Below are the effective electron mass and effective hole mass of 11 crystals that contain oxygen. None of these numbers are measured. They come from AM05 calculations done in SIESTA. For the structures themselves, a relaxation with PBE was done first, and these calculations start from it. The mean atomic mass in the table is not a calculated result. It follows directly from the formula.

| crystal | structure | electron mass (mₑ) | mean atomic mass (u) | hole mass (mₑ) |
|---|---|---|---|---|
| SiSn3O8 | Pmmm | 0.18 | 42.7 | 1.88 |
| Zn3GeO4 | P3m1 | 0.25 | 41.6 | 2.22 |
| Mg4Zn3O7 | Imm2 | 0.26 | 29.0 | 2.27 |
| AlBiO3 | R3m | 0.31 | 56.8 | 1.36 |
| KYTi2O6 | P4/mmm | 0.56 | 32.0 | 1.41 |
| Sr3Ti2O7 | I4/mmm | 0.58 | 39.2 | 1.39 |
| VGaO4 | Cmmm | 0.70 | 30.8 | 1.87 |
| VInO4 | Cmmm | 0.76 | 38.3 | 2.04 |
| LaScTiSnO6 | F-43m | 0.90 | 44.6 | 0.89 |
| LaLuO3 | I4/mcm | 0.91 | 72.4 | 0.81 |
| LaScAl2O6 | R32 | 2.12 | 33.4 | 0.98 |

On the whole, the effective hole mass goes down as the effective electron mass goes up: where the effective electron mass is larger, the effective hole mass is usually smaller. The trend does not hold everywhere. VInO4 has a larger effective electron mass than AlBiO3 (0.76 mₑ vs. 0.31 mₑ), and still its effective hole mass (2.04 mₑ) is larger than that of AlBiO3 (1.36 mₑ). Another exception shows up when Mg4Zn3O7 is compared with SiSn3O8. The effective electron mass of Mg4Zn3O7 is larger, 0.26 mₑ against 0.18 mₑ, yet its effective hole mass is larger: 2.27 mₑ for Mg4Zn3O7 and 1.88 mₑ for SiSn3O8.

One caveat: whether all of these crystals can be made is not something this kind of calculation answers, and some exist only on paper.